Crystals that contain tin: density and volume per atom

For 10 crystals that contain tin, the table gives the density and volume per atom as calculated with PBE in VASP. Only the mean atomic mass derives from the formula itself, not from the calculations.

| crystal | density (g/cm³) | mean atomic mass (u) | volume per atom (Å³) |
|---|---|---|---|
| SnH2 (Immm) | 5.1 | 40.24 | 13.1 |
| Ga2SnO4 (spinel) | 5.9 | 46.02 | 12.9 |
| Ca5SnN (P3m1) | 2.6 | 47.59 | 30.4 |
| SnH (P6_3mc) | 4.1 | 59.86 | 24.1 |
| Sn3Cl2 (R-3m) | 3.8 | 85.41 | 36.9 |
| Ge2Sn (F-43m) | 5.8 | 87.99 | 25.4 |
| SrSnSe3 (cubic perovskite) | 4.9 | 88.65 | 30.3 |
| TaSnO (P4/mmm) | 8.0 | 105.22 | 21.9 |
| RbLaSn3 (R3m) | 4.1 | 116.10 | 47.3 |
| Sn2Sb3Te (P4mm) | 6.9 | 121.72 | 29.4 |

TaSnO has the highest density in the table (8.0 g/cm³), and Ca5SnN has the lowest density (2.6 g/cm³). Crystals with a higher density tend to have a smaller volume per atom, although the trend is not strict.

Sn2Sb3Te departs from this trend: its density is higher than that of SnH2 (6.9 g/cm³ against 5.1 g/cm³), yet its volume per atom is larger (29.4 Å³ against 13.1 Å³). Compared with SnH2, Sn2Sb3Te has both a larger volume per atom and heavier atoms on average (121.72 u against 40.24 u). Because density is the mean atomic mass divided by the volume per atom, the heavier atoms make Sn2Sb3Te the denser of the two. Another exception involves TaSnO and Ga2SnO4. The density of TaSnO is higher, at 8.0 g/cm³ compared with 5.9 g/cm³, but its volume per atom of 21.9 Å³ is larger than the 12.9 Å³ of Ga2SnO4. Density is the mean atomic mass over the volume per atom. For TaSnO, the mean atomic mass of 105.22 u, against 46.02 u for Ga2SnO4, outweighs the larger volume per atom, so TaSnO is the denser crystal.